Calculated densities of states near the Fermi level for crystals that contain nitrogen

We have now calculated the densities of states near the Fermi level for 11 crystals that contain nitrogen, using PBE in Quantum ESPRESSO, and the results are collected in the table. The crystal structures were relaxed beforehand with r2SCAN. The mean atomic mass is given by the formula of each crystal and is not an output of the calculations.

\begin{tabular}{lrrr}
\hline
crystal & structure & DOS within 0.2 eV of the Fermi level (states/eV per atom) & mean atomic mass (u) \\
\hline
InN & rock salt & 0.009 & 64.41 \\
NbWCN & Pmma & 0.234 & 75.69 \\
Zr2HfCN2 & P-3m1 & 0.286 & 66.83 \\
Zr4HfN5 & Immm & 0.318 & 61.34 \\
Zr2NbCN2 & P-3m1 & 0.318 & 52.56 \\
ZrNbN2 & P4/nmm & 0.372 & 53.04 \\
Nb3WC2N2 & Pm & 0.384 & 64.32 \\
ZrTiN2 & R-3m & 0.404 & 41.78 \\
Ti4Al2CN & P-3m1 & 0.453 & 33.93 \\
ZrMoN2 & R-3m & 0.528 & 53.80 \\
VN & rock salt & 0.832 & 32.47 \\
\hline
\end{tabular}

As a rough rule here, the higher the mean atomic mass, the lower the density of states near the Fermi level. Nb3WC2N2 and Zr2NbCN2 go against this. The mean atomic mass of Nb3WC2N2 is higher (64.32 u versus 52.56 u), but its density of states near the Fermi level, 0.384 states/eV per atom, is higher than the 0.318 states/eV per atom of Zr2NbCN2. The density of states near the Fermi level is highest for VN and lowest for InN, with values of 0.832 states/eV per atom and 0.009 states/eV per atom.